# Computed Debye temperature and bulk modulus of crystals that contain arsenic

Here we have 16 crystals that contain arsenic, and the table gives their Debye temperature and bulk modulus as we calculate them with PET-OMat-S in UPET.

```json
[
  {"crystal": "Mo3As2P (P-62c)", "elastic Debye temperature (K)": 502.10, "bulk modulus (GPa)": 191},
  {"crystal": "B7As2P3N2 (Imm2)", "elastic Debye temperature (K)": 835.34, "bulk modulus (GPa)": 170},
  {"crystal": "FeNiAs4 (R-3m)", "elastic Debye temperature (K)": 288.01, "bulk modulus (GPa)": 127},
  {"crystal": "B4Sb2AsP (Pm)", "elastic Debye temperature (K)": 572.97, "bulk modulus (GPa)": 116},
  {"crystal": "Al3AsPN (P3m1)", "elastic Debye temperature (K)": 442.27, "bulk modulus (GPa)": 87},
  {"crystal": "Al2AsP (P-4m2)", "elastic Debye temperature (K)": 444.11, "bulk modulus (GPa)": 74},
  {"crystal": "Al5As3P2 (I-4m2)", "elastic Debye temperature (K)": 430.01, "bulk modulus (GPa)": 73},
  {"crystal": "Al3SbAsP (C222_1)", "elastic Debye temperature (K)": 365.27, "bulk modulus (GPa)": 64},
  {"crystal": "Ga4SbAs2N (Pmm2)", "elastic Debye temperature (K)": 306.46, "bulk modulus (GPa)": 63},
  {"crystal": "AlSnAsSe (P4/mmm)", "elastic Debye temperature (K)": 302.77, "bulk modulus (GPa)": 63},
  {"crystal": "Al2Ga2SbAs2P (Ama2)", "elastic Debye temperature (K)": 339.10, "bulk modulus (GPa)": 61},
  {"crystal": "Ga4In2As3P3 (P3m1)", "elastic Debye temperature (K)": 306.32, "bulk modulus (GPa)": 60},
  {"crystal": "InSbAsN (P3m1)", "elastic Debye temperature (K)": 166.34, "bulk modulus (GPa)": 60},
  {"crystal": "Al2CuAsTe2 (I-4m2)", "elastic Debye temperature (K)": 272.36, "bulk modulus (GPa)": 56},
  {"crystal": "ZnSnAs2 (P3m1)", "elastic Debye temperature (K)": 244.72, "bulk modulus (GPa)": 50},
  {"crystal": "NaMgAs (P4/nmm)", "elastic Debye temperature (K)": 298.05, "bulk modulus (GPa)": 32}
]
```

B7As2P3N2 has the highest Debye temperature in the table, 835.34 K, and InSbAsN has the lowest, 166.34 K. Bulk modulus and Debye temperature tend to move together here: a higher bulk modulus usually comes with a higher Debye temperature. Not every pair follows it. FeNiAs4 has a bulk modulus of 127 GPa and Al3SbAsP one of 64 GPa, but the Debye temperature of FeNiAs4 is 288.01 K, which is lower than the 365.27 K of Al3SbAsP. If we split the table, the 9 crystals that contain phosphorus average 470.83 K in Debye temperature, while the rest average 268.39 K.